**Electron affinity, ionisation energy and band gap for a set of films with (11-20) faces**

Listed: electron affinity, ionisation energy and band gap of 8 films with (11-20) faces, computed with PBEsol in VASP. Prior to these calculations, all structures had been relaxed with PBE.

| crystal | crystal structure | film | electron affinity (eV) | ionisation energy (eV) | band gap (eV) |
|---|---|---|---|---|---|
| YScO3(11-20) | P3m1 | 7.1 Å | 1.6 | 4.561 | 3.0 |
| CdHgS2(11-20) | R3m | 8.4 Å | 4.8 | 5.845 | 1.1 |
| ZnGeAsP(11-20) | R3m | 8.0 Å | 4.7 | 4.960 | 0.2 |
| Al2AsP(11-20) | P3m1 | 11.9 Å | 4.0 | 5.503 | 1.5 |
| SiGe(11-20) | P-3m1 | 7.9 Å, H-capped | 3.4 | 4.736 | 1.4 |
| AlIn4P5(11-20) | R3m | 6.2 Å | 4.7 | 5.362 | 0.7 |
| LaLuO3(11-20) | P3m1 | 3.8 Å | 1.6 | 4.649 | 3.0 |
| CdHgTeSe(11-20) | – | 9 Å, Te at the surface | 4.3 | 5.400 | 1.1 |

The mean band gap is 0.8 eV for the 3 crystals that contain phosphorus and 1.9 eV for all others. A larger electron affinity mostly goes with a smaller band gap here. Compare CdHgS2(11-20) (electron affinity 4.8 eV, band gap 1.1 eV) with ZnGeAsP(11-20) (electron affinity 4.7 eV, band gap 0.2 eV). CdHgS2(11-20) has the larger electron affinity, yet the larger band gap.